**Crystals of two elements: computed densities of states near the Fermi level**

The table below lists the densities of states near the Fermi level of 11 crystals of two elements, calculated with PBEsol in GPAW. No calculation is needed for the mean atomic mass, which is fixed by the formula of each crystal.

```
crystal    structure  mean atomic mass (u)  DOS within 0.2 eV of the Fermi level (states/eV per atom)
Au2Sb         P4/nmm                 171.9                                                        0.4
CdPt            R-3m                 153.7                                                        0.5
ZnAu2    cubic Laves                 153.1                                                        0.4
PdIr            R-3m                 149.3                                                        1.3
TaNb2    cubic Laves                 122.3                                                        0.8
LiAu       NiAs type                 102.0                                                        0.3
HfNi2         I4/mmm                  98.6                                                        0.8
Ru2N            R-3m                  72.0                                                        1.0
Mn2P           P-62m                  46.9                                                        0.9
Ti4C3           R-3m                  32.5                                                        0.7
Be3Al          P-6m2                  13.5                                                        0.3
```

When only the 3 crystals that contain gold are considered, the mean density of states near the Fermi level is 0.4 states/eV per atom. The rest average 0.8 states/eV per atom. The values of mean atomic mass show no clear dependence on density of states near the Fermi level here.